This table gives calculated values of the elastic constant C13, Young's modulus and volume per atom for 19 crystals of space group R3m that contain antimony. The calculations used PET-OMat-S as implemented in UPET 0.3.1.

\begin{tabular}{lrrr}
\hline
crystal & C13 (GPa) & Young's modulus (GPa) & volume per atom (Å³) \\
\hline
GaIn4Sb5 & 22 & 46 & 35.29 \\
In5Sb3As2 & 21 & 48 & 33.73 \\
Ga4In3Sb7 & 20 & 54 & 32.84 \\
Al2GaIn2Sb5 & 22 & 57 & 32.65 \\
GaIn3Sb2As2 & 23 & 56 & 31.46 \\
GaInSbAs & 21 & 66 & 30.18 \\
AlGa6Sb7 & 21 & 74 & 30.05 \\
AlCdSbSe & 27 & 54 & 29.92 \\
Ga7Sb6P & 21 & 72 & 28.67 \\
AlCdSbS & 27 & 57 & 28.13 \\
Al4BSb2As3 & 36 & 78 & 24.25 \\
Ga4SbAsP2 & 29 & 90 & 23.77 \\
Mn2CdPdSb2 & 58 & 22 & 22.68 \\
Al8SbAs2P5 & 37 & 102 & 22.52 \\
InNi2BiSb2 & 64 & 53 & 22.15 \\
Fe2Pt2SnSb & 96 & 74 & 19.58 \\
Mn2FeCuSb2 & 60 & 104 & 17.72 \\
Ti2AlNi2Sb & 71 & 181 & 16.54 \\
FeSbO3 & 22 & 61 & 13.79 \\
\hline
\end{tabular}

As a rule, a higher elastic constant C13 goes with a smaller volume per atom, though the pattern is not strict. Al4BSb2As3 and FeSbO3 go against this tendency. The elastic constant C13 of Al4BSb2As3 is higher (36 GPa against 22 GPa), while its volume per atom is larger: 24.25 Å³ against 13.79 Å³. Taking the 3 crystals that contain iron as a group, their mean elastic constant C13 is 59 GPa. The remaining crystals average 32 GPa. The highest elastic constant C13 in the table belongs to Fe2Pt2SnSb (96 GPa), the lowest to Ga4In3Sb7 (20 GPa).